## Volume per atom and density of elemental crystals

I ran r2SCAN+D4 calculations in the unnamed plane-wave code for 19 elemental crystals. The table gives the resulting volume per atom and density for each of them.

```
crystal  structure  volume per atom (Å³)  density (g/cm³)
K              fcc                 75.48             0.86
I             Fmmm                 38.94             5.41
Lu             bcc                 29.30             9.92
Sn             bcc                 26.42             7.46
Ge         diamond                 22.59             5.34
Hf             fcc                 22.24            13.33
Cd            R-3m                 21.44             8.71
Cd             fcc                 21.35             8.74
Si         diamond                 20.01             2.33
Ti             fcc                 17.26             4.61
Ti          P6/mmm                 16.93             4.70
Al             fcc                 15.74             2.85
Si        I4_1/amd                 15.05             3.10
Re             hcp                 14.62            21.15
Tc             fcc                 14.25            11.30
Ir             fcc                 14.13            22.59
Rh        P6_3/mmc                 13.60            12.56
Cu             fcc                 11.29             9.35
C             R-3m                  8.98             2.22
```

The density ranges from 0.86 g/cm³ for K up to 22.59 g/cm³ for Ir. Among these crystals, knowing the density tells me little about the volume per atom. To get the density, I divide the mean atomic mass by the volume per atom. If the mass is in u and the volume in Å³, a factor of 1.6605 converts the result to g/cm³.